**Computed volume per atom, net spin moment per atom and degree of spin polarisation near the Fermi level across crystals of space group R-3m**

For this exercise we computed the volume per atom, net spin moment per atom and degree of spin polarisation near the Fermi level of 6 crystals of space group R-3m with PBEsol, using VASP 6.6.1, and collected the results in the following table.

| crystal | volume per atom (Å³) | net moment per atom (μB) | degree of spin polarisation (%) |
|---|---|---|---|
| Hf2VMn4W | 13.54 | 0.04 | 16.31 |
| TlCuF4 | 12.92 | 0.07 | 77.79 |
| Co3Sn2S2 | 14.98 | 0.13 | 29.05 |
| CoCu5 | 13.40 | 0.25 | 65.58 |
| Co3Sn2 | 14.69 | 0.25 | 50.67 |
| Fe2Co3Pd3 | 12.49 | 1.49 | 71.47 |

On the whole, the volume per atom falls as the degree of spin polarisation near the Fermi level rises: where the degree of spin polarisation near the Fermi level is higher, the volume per atom is usually smaller. Contrary to this tendency, TlCuF4 has a higher degree of spin polarisation near the Fermi level than Fe2Co3Pd3 (77.79 % against 71.47 %), while its volume per atom is larger (12.92 Å³ against 12.49 Å³). As for the volume per atom, the two ends of the range are marked by Co3Sn2S2 with 14.98 Å³ and by Fe2Co3Pd3 with 12.49 Å³.